**Point defects in crystals that contain barium: calculated change in volume per atom and distance to the site's neighbours**

The table lists 17 point defects in crystals that contain barium with their change in volume per atom and distance to the site's neighbours, calculated with r2SCAN in VASP 6.6.1.

| crystal | crystal structure | defect | change in volume (%) | mean distance to neighbours (Å) |
|---|---|---|---|---|
| BaNiO2 | Cmcm | 25% Al | 0.560 | 1.8504 |
| BaTiSe3 | P3m1 | 16.7% As | 0.025 | 3.0692 |
| BaPtP | P2_13 | 25% Te | 7.337 | 2.7427 |
| Ba2YCu3O6 | P4/mmm | 16.7% C | 3.626 | 1.8733 |
| BaPd2 | cubic Laves | Li-doped, cell of 24 atoms | 0.404 | 2.7915 |
| BaTaO3 | cubic perovskite | 12.5% Nb | 0.132 | 2.0829 |
| Ba3MgNb2O9 | P-3m1 | 25% Ti | -0.753 | 1.9991 |
| BaH2 | Pnma | La-doped, cell of 24 atoms | -4.000 | 2.5204 |
| BaSn5 | P6/mmm | 16.7% Sr | -0.990 | 3.6904 |
| BaMg2 | P6_3/mmc | Sr-doped, cell of 36 atoms | -0.602 | 3.8815 |
| BaMg2Bi2 | P-3m1 | As-doped, cell of 30 atoms | -1.835 | 2.7570 |
| Ba2ZnWO6 | Fm-3m | Ta-doped, cell of 40 atoms | 0.256 | 1.9957 |
| Ba4Bi3 | I-43d | Pb-doped, cell of 28 atoms | 0.160 | 3.8120 |
| BaSrO2 | P-6m2 | Cl-doped, cell of 36 atoms | 3.083 | 2.9090 |
| BaZrS3 | Pnma | 25% Bi | 2.918 | 2.6957 |
| BaO | rock salt | Cl-doped, cell of 32 atoms | 2.568 | 3.0136 |
| BaTiO3 | P4mm | 25% Mg | 1.286 | 2.1102 |

Of all entries, BaPtP with 25% Te has the largest change in volume per atom (7.337 %) and La-doped BaH2 has the smallest (-4.000 %). In this table, the distance to the site's neighbours and the change in volume per atom show no clear relation. Of the crystals listed, 3 contain magnesium. Their mean change in volume per atom is -1.063 %, compared with 1.240 % for the others.